## Sheets that contain chlorine: maximum atomic spin moment and electron affinity

Here we turn to 7 sheets that contain chlorine, whose maximum atomic spin moment and electron affinity were calculated with r2SCAN+rVV10. All calculations were made in VASP, and the table below sets out the results. The crystal structures had been relaxed beforehand with another method, rev-vdW-DF2.

| crystal | form | max. spin moment of an atom (μB) | electron affinity (eV) |
|---|---|---|---|
| MnCdCl4 | 2 layers | 4.5 | 3.86 |
| CrCl3 | 2 layers | 3.0 | 4.93 |
| CrClO | single layer | 2.9 | 4.94 |
| Ni2BrCl3 | 2 layers | 1.6 | 5.03 |
| Ag2ReCl6 | 2 layers | 2.5 | 5.24 |
| TiCl3 | 2 layers | 0.9 | 5.26 |
| VClO | single layer | 1.9 | 5.44 |

The electron affinity tends to run against the maximum atomic spin moment. Crystals whose maximum atomic spin moment is larger mostly show a smaller electron affinity, though not in every case. Compare Ag2ReCl6 with Ni2BrCl3. The maximum atomic spin moment is 2.5 μB for Ag2ReCl6 and 1.6 μB for Ni2BrCl3, so that of Ag2ReCl6 is larger. Even so, the electron affinity of Ag2ReCl6, 5.24 eV, is larger than that of Ni2BrCl3, 5.03 eV. Of all the crystals in the table, VClO has the largest electron affinity, 5.44 eV, and MnCdCl4 the smallest, 3.86 eV.